This table covers 15 crystals that contain platinum. Their formation energy, volume per atom and Debye temperature were calculated with MACE-MPA-0 using MACE.

```json
[
  {"crystal": "AlAgPt2W12 (P2/m)", "formation energy (eV/atom)": 0.091, "volume per atom (Å³)": 15.700, "elastic Debye temperature (K)": 304.40},
  {"crystal": "Ni12PdPt2 (C2/m)", "formation energy (eV/atom)": 0.042, "volume per atom (Å³)": 12.106, "elastic Debye temperature (K)": 414.17},
  {"crystal": "FeCo3Ni3Pt (P4mm)", "formation energy (eV/atom)": -0.041, "volume per atom (Å³)": 11.791, "elastic Debye temperature (K)": 442.27},
  {"crystal": "Co2NiPt (P4/mmm)", "formation energy (eV/atom)": -0.056, "volume per atom (Å³)": 12.314, "elastic Debye temperature (K)": 435.79},
  {"crystal": "FeNi2Pt (Pm)", "formation energy (eV/atom)": -0.140, "volume per atom (Å³)": 12.554, "elastic Debye temperature (K)": 396.75},
  {"crystal": "MnFeNi4Pt2 (C2/m)", "formation energy (eV/atom)": -0.174, "volume per atom (Å³)": 12.746, "elastic Debye temperature (K)": 405.38},
  {"crystal": "MnCo2Ni4PtB8 (Cm)", "formation energy (eV/atom)": -0.231, "volume per atom (Å³)": 8.304, "elastic Debye temperature (K)": 526.17},
  {"crystal": "PtIr7SiGe7 (Cm)", "formation energy (eV/atom)": -0.401, "volume per atom (Å³)": 15.841, "elastic Debye temperature (K)": 301.44},
  {"crystal": "CoNiPtSi6 (Imm2)", "formation energy (eV/atom)": -0.422, "volume per atom (Å³)": 14.188, "elastic Debye temperature (K)": 340.21},
  {"crystal": "SrPd4Pt (Cmmm)", "formation energy (eV/atom)": -0.424, "volume per atom (Å³)": 19.235, "elastic Debye temperature (K)": 264.01},
  {"crystal": "TiCo2PtSi4 (Pm)", "formation energy (eV/atom)": -0.521, "volume per atom (Å³)": 13.480, "elastic Debye temperature (K)": 374.58},
  {"crystal": "Ni2Pt4Si3 (Amm2)", "formation energy (eV/atom)": -0.567, "volume per atom (Å³)": 13.950, "elastic Debye temperature (K)": 232.65},
  {"crystal": "Zr2FePt3 (R-3m)", "formation energy (eV/atom)": -0.738, "volume per atom (Å³)": 17.054, "elastic Debye temperature (K)": 328.14},
  {"crystal": "SrCaPt6O8 (Pm-3)", "formation energy (eV/atom)": -1.176, "volume per atom (Å³)": 12.698, "elastic Debye temperature (K)": 323.85},
  {"crystal": "CsRbPtCl6 (F-43m)", "formation energy (eV/atom)": -1.378, "volume per atom (Å³)": 32.571, "elastic Debye temperature (K)": 133.65}
]
```

In this set the Debye temperature is highest for MnCo2Ni4PtB8 (526.17 K) and lowest for CsRbPtCl6 (133.65 K). In most cases, a crystal whose Debye temperature is higher has a smaller volume per atom. Zr2FePt3 runs against this tendency: its Debye temperature of 328.14 K is higher than that of Ni2Pt4Si3 (232.65 K), yet its volume per atom, 17.054 Å³, is larger than the 13.950 Å³ of Ni2Pt4Si3.